We calculated the volume per atom, Drude plasma energy and product of resistivity and mean free path of 8 crystals of three elements with r2SCAN, using the unnamed plane-wave code. The results are summarized in the table.

```
crystal,structure,volume per atom (Å³),Drude plasma energy (eV),resistivity × mean free path (×10⁻¹⁶ Ω m²)
AlGaRu2,Heusler,13.4,7.269,6.012
In2Ni3Sn,P6/mmm,17.0,5.084,11.876
Y3Mg2Al,P-3m1,26.0,3.162,18.652
WMoN2,P-6m2,10.0,7.704,5.597
PtTeSe,P3m1,23.8,2.473,38.171
Ta3MoN2,P3m1,13.1,4.957,10.831
Zr2AlSi2,Immm,17.2,4.267,16.058
TiAl2Ag,P4/mmm,16.1,4.533,13.735
```

The largest volume per atom in the table belongs to Y3Mg2Al, at 26.0 Å³, and the smallest to WMoN2, at 10.0 Å³. In most cases, a crystal whose volume per atom is larger also has a larger product of resistivity and mean free path. For AlGaRu2 and Ta3MoN2, the relation is reversed. The volume per atom of AlGaRu2 is larger (13.4 Å³ against 13.1 Å³), but its product of resistivity and mean free path is smaller (6.012 ×10⁻¹⁶ Ω m² against 10.831 ×10⁻¹⁶ Ω m²).